Effective electron mass and energy above the bulk of sheets that contain oxygen

This screening covered 16 sheets that contain oxygen. Their effective electron mass and energy above the bulk were computed with rev-vdW-DF2 in VASP and are collected in the table.

```
crystal,form,electron mass (mₑ),energy above the bulk (J/m²)
AgBiCl2O,single layer,0.47,0.91
LiH2NO3,single layer,3.10,0.60
GeO,3 layers,0.37,0.50
ZnPtO2,single layer,0.17,0.49
CdH2O2,2 layers,0.34,0.48
BiClO,2 layers,0.28,0.39
PtO2,4 layers,0.92,0.38
SnPb3O4,2 layers,0.51,0.37
SnO2,5 layers,0.27,0.33
CdPb3O4,2 layers,0.48,0.31
PbO,3 layers,0.40,0.29
MgSi2GeO6,single layer,1.12,0.28
CrClO,2 layers,0.98,0.23
GeSiO3,single layer,1.25,0.22
MgPbO2,2 layers,0.40,0.20
LiSbO2,single layer,0.35,0.19
```

Of all the crystals in the table, AgBiCl2O has the highest energy above the bulk (0.91 J/m²) and LiSbO2 has the lowest energy above the bulk (0.19 J/m²). Knowing the effective electron mass of a crystal in this set tells us little about its energy above the bulk.